Below are 11 crystals that contain oxygen. We calculated their density and volume per atom with PET-MAD-S 1.6, using UPET 0.3.1. The mean atomic mass does not come from the calculations. You can get it from the formula alone.

\begin{tabular}{lrrrr}
\hline
crystal & structure & density (g/cm³) & mean atomic mass (u) & volume per atom (Å³) \\
\hline
HfTiPb2O6 & P4/mmm & 9.28 & 73.7 & 13.181 \\
Zr2NbO6 & Immm & 6.40 & 41.3 & 10.711 \\
TaNbSb2O10 & Pm & 5.85 & 48.4 & 13.723 \\
TiSi3Sn2O12 & P2 & 3.40 & 31.2 & 15.226 \\
Nb3SnPb2O9 & P4/mmm & 7.99 & 63.7 & 13.237 \\
TaNO & P2\_1/c & 10.92 & 70.3 & 10.694 \\
Ba2SnO4 & I4/mmm & 6.60 & 65.3 & 16.443 \\
Hf3SnO8 & Pmm2 & 9.63 & 65.2 & 11.239 \\
TiMoBi2O8 & C2 & 7.30 & 57.5 & 13.077 \\
SrSnO3 & I4/mcm & 6.37 & 50.9 & 13.255 \\
TaSbO5 & P2/m & 7.41 & 54.7 & 12.246 \\
\hline
\end{tabular}

As a rule, a higher density comes with a smaller volume per atom. There may be exceptions. The trend is not strict. For HfTiPb2O6 the density is 9.28 g/cm³, for Zr2NbO6 it is 6.40 g/cm³. So HfTiPb2O6 has the higher density. But the volume per atom of HfTiPb2O6 (13.181 Å³) is larger than that of Zr2NbO6 (10.711 Å³). Why is HfTiPb2O6 denser than Zr2NbO6? Its atoms take more room, but they are heavier on average: 73.7 u against 41.3 u. Density is mean atomic mass divided by volume per atom. So the heavier atoms explain it. There is a further exception. Nb3SnPb2O9 has a higher density than TiMoBi2O8, 7.99 g/cm³ against 7.30 g/cm³. Its volume per atom, however, is larger. The values are 13.237 Å³ for Nb3SnPb2O9 and 13.077 Å³ for TiMoBi2O8. Here the volume per atom does not decide the result. Nb3SnPb2O9 has more of it, yet it is the denser crystal. Its atoms weigh 63.7 u on average, those of TiMoBi2O8 only 57.5 u. Since density is mean atomic mass over volume per atom, that is the reason. Of all crystals in the table, Ba2SnO4 has the largest volume per atom (16.443 Å³). TaNO has the smallest volume per atom (10.694 Å³).